Take 10 crystals that contain silicon. Their Young's modulus, minimum optical phonon frequency and maximum zone-centre phonon frequency without LO shift, as listed below, were obtained from LDA calculations in CP2K.

| crystal | Young's modulus (GPa) | min. optical phonon at Γ (cm⁻¹) | max. phonon at Γ, no LO shift (cm⁻¹) |
|---|---|---|---|
| CoSi2 (fluorite) | 201 | 342 | 347.2 |
| NiSi2 (fluorite) | 151 | 315 | 336.1 |
| SiC (wurtzite) | 462 | 264 | 846.9 |
| SiO2 (rutile) | 539 | 208 | 943.2 |
| SiSnC (C2/m) | 184 | 117 | 1004.7 |
| Si3PbC4 (P3m1) | 357 | 101 | 915.5 |
| Si7Sn (Pmm2) | 144 | 82 | 506.6 |
| SiGe (P-3m1) | 143 | 64 | 484.2 |
| Si7Sn3 (R3m) | 124 | 47 | 483.9 |
| CdSiSe2 (P-6m2) | 39 | 34 | 337.3 |

SiO2 has the highest Young's modulus here, 539 GPa. CdSiSe2 has the lowest, 39 GPa. The minimum optical phonon frequency and the Young's modulus tend to move together. A higher minimum optical phonon frequency usually comes with a higher Young's modulus. There can be exceptions. CoSi2 and SiO2 break the pattern. The minimum optical phonon frequency of CoSi2 is higher: 342 cm⁻¹ against 208 cm⁻¹. But its Young's modulus is lower: 201 GPa against 539 GPa. 3 of the crystals contain carbon. Their average Young's modulus comes to 334 GPa. The other crystals average 192 GPa.